For 10 crystals that contain zinc I calculated the band gaps with PBEsol+D3(BJ), running the calculations in Quantum ESPRESSO. The results are in the table that follows. The geometries were fixed in advance by a relaxation with r2SCAN, and these calculations used them as they were. The column for mean atomic mass needs no calculation. It follows from the formula of each crystal.

| crystal | structure | band gap (eV) | mean atomic mass (u) |
|---|---|---|---|
| Mg5ZnO6 | Cmmm | 2.818 | 24 |
| MgZn3O4 | Cc | 1.296 | 36 |
| Mg2Zn2CdS5 | I-4m2 | 1.972 | 45 |
| Mg3ZnSe4 | P-43m | 2.049 | 57 |
| Zn6TeSeS4 | P3m1 | 0.158 | 61 |
| Zn4TeSeS2 | P3m1 | 0.202 | 67 |
| ZnCuTeS | R3m | 0.000 | 72 |
| CaZn2Sb2 | P-3m1 | 0.000 | 83 |
| MgZn5Te6 | Pmm2 | 1.263 | 93 |
| ZnIn2SnSb4 | Pmm2 | 0.000 | 113 |

- If I take the 5 crystals that contain magnesium, their band gaps average 1.880 eV. For the rest of the table the average is 0.072 eV.
- As a tendency, the mean atomic mass falls as the band gap rises in this table.
- Mg3ZnSe4 and MgZn3O4 go against this: with 2.049 eV against 1.296 eV, Mg3ZnSe4 has the larger band gap, while its mean atomic mass (57 u) is higher than that of MgZn3O4 (36 u).